Density and mean nearest-neighbour distance of crystals that contain fluorine

The table lists density and mean nearest-neighbour distance for 7 crystals that contain fluorine, calculated at the SevenNet-l3i5 level with SevenNet 0.13.0.

\begin{tabular}{lrr}
\hline
crystal & density (g/cm³) & mean nearest-neighbour distance (Å) \\
\hline
KNa2IrF6 (Fm-3m) & 3.64 & 2.294 \\
Li2TiF6 (P4\_2/mnm) & 2.89 & 1.929 \\
Sr2OF2 (Cmmm) & 4.31 & 2.483 \\
Ca3ZnF8 (Cmmm) & 3.06 & 2.159 \\
CaSnF6 (R-3) & 3.01 & 2.033 \\
NaBe2BO3F2 (R32) & 2.31 & 1.591 \\
KHgF3 (cubic perovskite) & 5.08 & 2.487 \\
\hline
\end{tabular}

Extremes of density: KHgF3 at 5.08 g/cm³ and NaBe2BO3F2 at 2.31 g/cm³. Ordering by mean nearest-neighbour distance or by density gives the identical sequence.